The following table contains volumes per atom for 12 crystals that contain cobalt. The values were calculated with VASP 6.6.1 at the PBE+U level. Mean atomic masses are obtained from the formulas alone and were not calculated.

| crystal | structure | volume per atom (Å³) | mean atomic mass (u) |
|---|---|---|---|
| V2MnCoBi2 | R3m | 17.8 | 105.6 |
| BaInCoO4 | P2_12_12_1 | 17.6 | 53.6 |
| Eu2Ga10Co3 | P4/mbm | 17.1 | 78.5 |
| Gd4Co7Ge6 | Im-3m | 16.2 | 86.9 |
| Ca3Gd2Co17Ge8 | Amm2 | 15.2 | 67.3 |
| Co3Sb4O6F6 | I-43m | 15.0 | 46.0 |
| SrHfCo2O6 | R-3c | 14.7 | 48.0 |
| Ba3VCoO7 | Aea2 | 14.6 | 52.8 |
| VCoBiO6 | P4_2nm | 11.6 | 46.1 |
| Na3Cr2Co2O8 | Pmmn | 10.9 | 27.9 |
| EuFe6Co6C6 | R-3m | 9.7 | 48.0 |
| Li3Fe4CoO8 | P-1 | 9.5 | 26.9 |

Where the volume per atom is larger, the mean atomic mass is, as a rule, higher too. This tendency is not followed by Co3Sb4O6F6 and EuFe6Co6C6. Although Co3Sb4O6F6 has the larger volume per atom (15.0 Å³ against 9.7 Å³), its mean atomic mass is lower (46.0 u against 48.0 u). The mean atomic mass is 105.6 u for V2MnCoBi2 and 53.6 u for BaInCoO4, a clear difference, even though the volume per atom is almost the same (17.8 Å³ and 17.6 Å³). Of all entries, the volume per atom is largest for V2MnCoBi2 (17.8 Å³) and smallest for Li3Fe4CoO8 (9.5 Å³).